### Computed work function and density of states near the Fermi level for films that contain silicon

The table lists the work function and density of states near the Fermi level of 12 films that contain silicon, calculated with PBEsol in CP2K. Prior to these calculations, all structures were relaxed with PBE.

| crystal | crystal structure | film | work function (eV) | DOS within 0.2 eV of the Fermi level (states/eV per atom) |
|---|---|---|---|---|
| TiPtSi2(100) | Pmn2_1 | 7.1 Å | 3.85 | 0.61 |
| ZrTiSi2Ge2(110) | F222 | 8.8 Å | 4.12 | 0.61 |
| ZrHf2TiSi4(100) | – | 11 Å, Ti at the surface | 4.12 | 0.57 |
| TiSi(001) | Pnma | 7.5 Å | 4.19 | 1.06 |
| NbMoSi4(100) | Cmmm | 9.2 Å | 4.37 | 0.61 |
| W3Si4Ge2(100) | C2/m | 16.0 Å | 4.53 | 0.52 |
| HfCoNiSi2(100) | I-4m2 | 7.5 Å | 4.58 | 0.77 |
| CoNi2Si6(100) | I4/mmm | 3.8 Å | 4.62 | 0.50 |
| TaMnSi4(100) | C2/m | 15.6 Å | 4.80 | 0.43 |
| NiPdRuSi6(100) | I4mm | 7.8 Å | 4.97 | 0.29 |
| Ni2RuSi6(100) | I4/mmm | 5.8 Å | 4.99 | 0.45 |
| Co2NiSi6(100) | I4/mmm | 7.6 Å | 5.08 | 0.54 |

Density of states near the Fermi level and work function are negatively correlated in this set: crystals whose density of states near the Fermi level is higher mostly have a smaller work function. The trend does not hold for HfCoNiSi2(100) and ZrHf2TiSi4(100). Although the density of states near the Fermi level of HfCoNiSi2(100), 0.77 states/eV per atom, is higher than that of ZrHf2TiSi4(100), 0.57 states/eV per atom, the work function of HfCoNiSi2(100) (4.58 eV) is larger than that of ZrHf2TiSi4(100) (4.12 eV). TiSi(001) and TiPtSi2(100) form another such case. With 1.06 states/eV per atom, TiSi(001) has a higher density of states near the Fermi level than TiPtSi2(100) with 0.61 states/eV per atom, but its work function is larger, at 4.19 eV against 3.85 eV. With 5.08 eV, Co2NiSi6(100) has the largest work function of all entries, whereas the work function of TiPtSi2(100), 3.85 eV, is the smallest.